The table lists the maximum zone-centre phonon frequency without LO shift, minimum optical phonon frequency and mean nearest-neighbour distance of 17 crystals of three elements, calculated with PBEsol+D3 in SIESTA 5.4.2.

| crystal | structure | max. phonon at Γ, no LO shift (cm⁻¹) | min. optical phonon at Γ (cm⁻¹) | mean nearest-neighbour distance (Å) |
|---|---|---|---|---|
| Ca2AsCl | R-3m | 247.62 | 106.56 | 2.88 |
| BaBrF | P4/nmm | 274.96 | 76.05 | 2.87 |
| NaAgBr2 | R-3m | 181.48 | 69.70 | 2.86 |
| In2SbAs | P-4m2 | 203.59 | 39.66 | 2.70 |
| AlCuTe2 | I-42d | 333.98 | 49.96 | 2.56 |
| GaIn2As3 | I-4m2 | 245.77 | 45.72 | 2.56 |
| Cd2PbS3 | I-4m2 | 292.90 | 12.72 | 2.56 |
| ZnGeBr6 | R3 | 242.22 | 66.16 | 2.53 |
| InCuSe2 | P-4m2 | 222.52 | 45.58 | 2.45 |
| GaInP2 | P3m1 | 363.05 | 55.84 | 2.41 |
| Mg3PbF8 | Pm-3m | 479.30 | −155.35 | 2.23 |
| GaBAs2 | R3m | 642.95 | 79.13 | 2.18 |
| MgZnO2 | R-3m | 634.18 | 125.84 | 2.10 |
| SiSnC2 | R3m | 821.69 | 170.11 | 1.96 |
| Si2PbC3 | P3m1 | 875.55 | 104.71 | 1.93 |
| Ag2SiF6 | Fm-3m | 715.58 | −62.36 | 1.93 |
| KNO2 | Imm2 | 1312.06 | 99.46 | 1.65 |

A higher maximum zone-centre phonon frequency without LO shift usually goes together with a smaller mean nearest-neighbour distance in this table. BaBrF has a higher maximum zone-centre phonon frequency without LO shift than InCuSe2 (274.96 cm⁻¹ against 222.52 cm⁻¹), but its mean nearest-neighbour distance is larger (2.87 Å against 2.45 Å).

Ca2AsCl and In2SbAs also deviate from the trend: Ca2AsCl has the higher maximum zone-centre phonon frequency without LO shift (247.62 cm⁻¹ against 203.59 cm⁻¹), but its mean nearest-neighbour distance is larger (2.88 Å against 2.70 Å). Of all crystals in the table, Ca2AsCl has the largest mean nearest-neighbour distance, at 2.88 Å. KNO2 has the smallest, at 1.65 Å.

A negative number in the column of phonon frequencies stands for an imaginary frequency. Such a frequency means that this form of the structure is not stable.